Films with (110) faces that contain cobalt compared by work function and surface energy

This table brings together 19 films with (110) faces that contain cobalt and their work function and surface energy. The numbers come from PBEsol calculations run in Quantum ESPRESSO.

| crystal | crystal structure | film | work function (eV) | surface energy (J/m²) |
|---|---|---|---|---|
| HfCo(110) | CsCl type | 11.1 Å | 4.04 | 1.81 |
| TiCo(110) | CsCl type | 12.5 Å | 4.20 | 1.96 |
| NbCoPb(110) | half-Heusler | 4.2 Å | 4.22 | 1.77 |
| TaAlCo2(110) | P4/mmm | 5.9 Å | 4.55 | 2.55 |
| TiAl2Co2(110) | I4mm | 7.9 Å | 4.59 | 2.15 |
| Mn2CoAu(110) | P4/mmm | 8.4 Å | 4.68 | 1.87 |
| VAlFeCo(110) | F-43m | 8.0 Å | 4.78 | 2.58 |
| CoCu3(110) | P4/mmm | 3.5 Å | 4.80 | 1.99 |
| BeCoNiGe(110) | F-43m | 3.9 Å | 4.80 | 1.78 |
| Al2CoNi(110) | P4/mmm | 4.0 Å | 4.81 | 2.17 |
| Al5CoNi4(110) | P4/mmm | 4.0 Å | 4.82 | 2.00 |
| CoNi(110) | P4/mmm | 6.9 Å | 4.85 | 2.79 |
| CoSi2(110) | fluorite | 3.8 Å | 4.85 | 1.88 |
| Fe3Co2Ni(110) | P4/mmm | 4.0 Å | 4.87 | 2.36 |
| Al2CoRu(110) | P4/mmm | 10.3 Å | 4.89 | 2.49 |
| BeCo(110) | CsCl type | 3.6 Å | 4.93 | 2.99 |
| Co2Rh2Ru(110) | I4/mmm | 7.5 Å | 5.02 | 2.88 |
| CoNiW2(110) | Pmmm | 6.4 Å | 5.20 | 2.98 |
| CoNiRu2(110) | Pmmm | 8.4 Å | 5.23 | 2.52 |

Looking down the surface energy column, the largest value belongs to BeCo(110) (2.99 J/m²) and the smallest to NbCoPb(110) (1.77 J/m²). A larger work function mostly goes with a higher surface energy here, although the trend is not strict. CoSi2(110) goes against this: its work function is larger than that of TaAlCo2(110) (4.85 eV against 4.55 eV), yet its surface energy is lower (1.88 J/m² against 2.55 J/m²).